Germanium-doped crystals: calculated distance to the site's neighbours, change in volume per atom and density of states near the Fermi level

All values of distance to the site's neighbours, change in volume per atom and density of states near the Fermi level in the table refer to 12 germanium-doped crystals and were computed with the unnamed code at the PBE level.

| crystal | crystal structure | defect | mean distance to neighbours (Å) | change in volume (%) | DOS within 0.4 eV of the Fermi level (states/eV per atom) |
|---|---|---|---|---|---|
| HfNbAlC | P-3m1 | Ge-doped, cell of 32 atoms | 3.054 | -0.54 | 0.342 |
| TiTaAl2 | P2/m | Ge-doped, cell of 36 atoms | 2.886 | -0.08 | 0.865 |
| AlGaInBSb4 | Cm | Ge-doped, cell of 32 atoms | 2.760 | 0.48 | 0.154 |
| Li5Al4 | C2/m | Ge-doped, cell of 72 atoms | 2.934 | -0.22 | 0.161 |
| NiSi | Pnma | Ge-doped, cell of 32 atoms | 2.488 | 0.79 | 0.292 |
| CoSi2 | fluorite | Ge-doped, cell of 24 atoms | 2.359 | 0.99 | 0.368 |
| ZrCuSi2 | P4/nmm | Ge-doped, −1% biaxial strain in the (001) plane, cell of 32 atoms | 2.480 | 0.26 | 0.344 |
| Co4NiSi10 | R-3m | Ge-doped, cell of 45 atoms | 2.369 | 0.56 | 0.292 |
| Al10WMo | P312 | Ge-doped, cell of 48 atoms | 2.808 | 0.08 | 0.209 |
| TiTaNbSi6 | P2 | Ge-doped, cell of 36 atoms | 2.723 | 0.49 | 0.288 |
| NbReSi | P-62m | Ge-doped, cell of 27 atoms | 2.582 | 1.45 | 0.510 |
| ZrSi2 | Fddd | Ge-doped, cell of 36 atoms | 3.004 | 0.41 | 0.352 |

The change in volume per atom ranges from -0.54 % for Ge-doped HfNbAlC to 1.45 % for Ge-doped NbReSi. In general, a larger distance to the site's neighbours goes along with a smaller change in volume per atom in this set. For Ge-doped TiTaNbSi6 and Ge-doped ZrCuSi2 the tendency does not hold. With 2.723 Å, the distance to the site's neighbours of Ge-doped TiTaNbSi6 is larger than the 2.480 Å of Ge-doped ZrCuSi2, yet its change in volume per atom, 0.49 %, is larger than 0.26 %. A further exception concerns Ge-doped NbReSi and Ge-doped Co4NiSi10: although Ge-doped NbReSi has the larger distance to the site's neighbours (2.582 Å against 2.369 Å), its change in volume per atom of 1.45 % is larger than the 0.56 % found for Ge-doped Co4NiSi10. A mean change in volume per atom of 0.71 % is found for the 7 crystals that contain silicon, against -0.06 % for the remaining crystals.